Below you will find 10 films with (001) faces, together with their surface energy and mean nearest-neighbour distance. These numbers were calculated using UPET 0.3.1 and PET-OMAD-S.

| crystal | crystal structure | film | surface energy (J/m²) | mean nearest-neighbour distance (Å) |
|---|---|---|---|---|
| Ta2NbC3(001) | I4/mmm | 20.2 Å | 1.5 | 2.18 |
| CuAsS(001) | Pnma | 10.9 Å | 1.0 | 2.21 |
| V2Cl(001) | C222 | 23.0 Å | 4.0 | 2.35 |
| WPbO4(001) | I4_1/a | 9.2 Å | 0.3 | 1.92 |
| ScC(001) | rock salt | 18.5 Å | 1.4 | 2.30 |
| RuP4(001) | P-1 | 4.6 Å | 1.6 | 2.22 |
| Ti2NbN3(001) | I4/mmm | 12.8 Å | 1.3 | 2.09 |
| ScSi(001) | Cmcm | 7.3 Å | 1.6 | 2.55 |
| Te(001) | Pm-3m | 19.2 Å | 0.1 | 3.03 |
| NaMgAs(001) | P4/nmm | 14.2 Å | 0.3 | 2.82 |

There is no clear link between the mean nearest-neighbour distance and the surface energy among these crystals. Of the crystals in the table, Te(001) has the largest mean nearest-neighbour distance, at 3.03 Å, and WPbO4(001) has the smallest, at 1.92 Å.